Minimum optical phonon frequency, lattice parameter c and maximum zone-centre phonon frequency without LO shift of crystals of space group P4_2/mmc that contain arsenic

This table collects calculated minimum optical phonon frequency, lattice parameter c and maximum zone-centre phonon frequency without LO shift for 6 crystals of space group P4_2/mmc that contain arsenic, obtained with PBEsol in the unnamed code.

```json
[
  {"crystal": "AgSnAs", "min. optical phonon at Γ (cm⁻¹)": -53, "c (Å)": 6.3653, "max. phonon at Γ, no LO shift (cm⁻¹)": 279.09},
  {"crystal": "AgGeAs", "min. optical phonon at Γ (cm⁻¹)": -67, "c (Å)": 5.4889, "max. phonon at Γ, no LO shift (cm⁻¹)": 280.93},
  {"crystal": "KPbAs", "min. optical phonon at Γ (cm⁻¹)": -118, "c (Å)": 6.4040, "max. phonon at Γ, no LO shift (cm⁻¹)": 301.78},
  {"crystal": "SrAgAs", "min. optical phonon at Γ (cm⁻¹)": -73, "c (Å)": 7.9944, "max. phonon at Γ, no LO shift (cm⁻¹)": 306.92},
  {"crystal": "CuPbAs", "min. optical phonon at Γ (cm⁻¹)": -83, "c (Å)": 7.6726, "max. phonon at Γ, no LO shift (cm⁻¹)": 351.46},
  {"crystal": "LiPbAs", "min. optical phonon at Γ (cm⁻¹)": -138, "c (Å)": 6.9106, "max. phonon at Γ, no LO shift (cm⁻¹)": 530.91}
]
```

Crystals with a higher maximum zone-centre phonon frequency without LO shift tend to have a larger lattice parameter c. The tendency does not hold for LiPbAs and SrAgAs. Although LiPbAs has a higher maximum zone-centre phonon frequency without LO shift, 530.91 cm⁻¹ against 306.92 cm⁻¹, its lattice parameter c of 6.9106 Å is smaller than the 7.9944 Å of SrAgAs.

Phonon frequencies below zero in this table stand for imaginary frequencies. Their presence means that the structure is not stable as given.